Maximum gap near the Fermi level and maximum atomic spin moment in a set of point defects in crystals that contain oxygen

For 13 point defects in crystals that contain oxygen we calculated the maximum gap near the Fermi level and maximum atomic spin moment with LDA, using GPAW, and the results are collected in the following table.

| crystal | crystal structure | defect | max. gap near the Fermi level (eV) | max. spin moment of an atom (μB) |
|---|---|---|---|---|
| CaZrO3 | P3m1 | Zr vacancy, +2% biaxial strain in the (0001) plane, cell of 29 atoms | 2.4 | 0.488 |
| CdH2O2 | – | 7.14% P, sheet | 1.3 | 0.238 |
| Si2CO6 | C2 | H interstitial, cell of 37 atoms | 3.4 | 0.273 |
| LaTaO4 | Cmc2_1 | La vacancy, cell of 23 atoms | 2.7 | 0.274 |
| SiO2 | P4_2/mnm | Nb-doped, cell of 24 atoms | 2.4 | 0.707 |
| In2Si2O7 | C2/m | 14.3% N | 1.7 | 0.257 |
| ZrHfO4 | P-4m2 | Zr vacancy, −0.75% biaxial strain in the (001) plane, cell of 23 atoms | 3.3 | 0.359 |
| TaSbO5 | Pm | H interstitial, cell of 29 atoms | 0.8 | 0.234 |
| MgZnO2 | P-4m2 | Zn vacancy, cell of 31 atoms | 2.2 | 0.178 |
| CsAlO2 | Fd-3m | Ge-doped, cell of 32 atoms | 3.7 | 0.143 |
| Sr3ZrTi2O9 | P-3m1 | Ti vacancy, cell of 29 atoms | 2.2 | 0.346 |
| ZrHfTi2O8 | Cmm2 | N-doped, cell of 24 atoms | 2.0 | 0.208 |
| BaSrTi2O6 | Cm | Ti vacancy (site 1 of 2), cell of 29 atoms | 1.7 | 0.452 |

Ge-doped CsAlO2 has the largest maximum gap near the Fermi level here, 3.7 eV, while the H interstitial in TaSbO5 has the smallest maximum gap near the Fermi level, 0.8 eV. In this table the maximum atomic spin moment and the maximum gap near the Fermi level are not related in any clear way.